Here are the calculated mean nearest-neighbour distance, surface energy and electron affinity of 8 films that contain phosphorus. Method: PBEsol, run in Quantum ESPRESSO.

| crystal | crystal structure | film | mean nearest-neighbour distance (Å) | surface energy (J/m²) | electron affinity (eV) |
|---|---|---|---|---|---|
| AlGa3As3P(11-20) | R3m | 6.0 Å | 2.41 | 0.80 | 4.993 |
| Al2Ga3P4N(11-20) | R3m | 3.7 Å | 2.15 | 0.56 | 3.649 |
| SrCaPCl(110) | P4/mmm | 12.1 Å | 2.85 | 0.34 | 2.812 |
| CaIn2P2(11-20) | P6_3/mmc | 8.0 Å | 2.57 | 0.86 | 3.621 |
| Al3In2As3P2(11-20) | R3m | 4.1 Å | 2.39 | 0.59 | 3.744 |
| Ga2InAs2P(100) | I-4m2 | 6.1 Å | 2.45 | 0.71 | 4.856 |
| GaBP2(11-20) | P3m1 | 7.0 Å | 2.03 | 0.63 | 4.290 |
| AlPO4(001) | P2_1 | 13.4 Å | 1.57 | 0.86 | 3.167 |

There is no clear trend between surface energy and mean nearest-neighbour distance among these crystals. SrCaPCl(110) has the largest mean nearest-neighbour distance, at 2.85 Å. AlPO4(001) has the smallest mean nearest-neighbour distance, at 1.57 Å.